**Calculated mean nearest-neighbour distance, surface energy and work function of films with (001) faces**

For 12 films with (001) faces, the mean nearest-neighbour distance, surface energy and work function were calculated with PBE, using Quantum ESPRESSO 7.5. The results are gathered in the table below.

\begin{tabular}{lrrrrr}
\hline
crystal & crystal structure & film & mean nearest-neighbour distance (Å) & surface energy (J/m²) & work function (eV) \\
\hline
Al12W(001) & Im-3 & 11.4 Å & 2.705 & 1.19 & 4.05 \\
Co5Ru(001) & P2/m & 6.2 Å & 2.503 & 2.25 & 5.01 \\
HfPdSi(001) & Pnma & 11.4 Å & 2.582 & 2.32 & 3.87 \\
AlCu5(001) & P2/m & 6.3 Å & 2.566 & 1.34 & 4.83 \\
TaC(001) & rock salt & 4.5 Å & 2.160 & 1.73 & 3.29 \\
CuS(001) & Cmcm & 5.5 Å & 2.199 & 0.59 & 5.33 \\
Ag(001) & fcc & 6.2 Å & 2.903 & 0.85 & 4.33 \\
PdBi2(001) & C2/m & 22.4 Å & 2.857 & 0.40 & 4.11 \\
CoTe2(001) & Pnnm & 5.9 Å & 2.456 & 0.55 & 4.72 \\
Ru(001) & fcc & 21.0 Å & 2.643 & 2.94 & 4.86 \\
Au(001) & fcc & 10.4 Å & 2.920 & 0.89 & 5.06 \\
SiC(001) & rock salt & 12.2 Å & 2.021 & 1.29 & 4.58 \\
\hline
\end{tabular}

In this table the surface energy and the mean nearest-neighbour distance show no clear relation to each other. The mean nearest-neighbour distance ranges from 2.021 Å for SiC(001) to 2.920 Å for Au(001).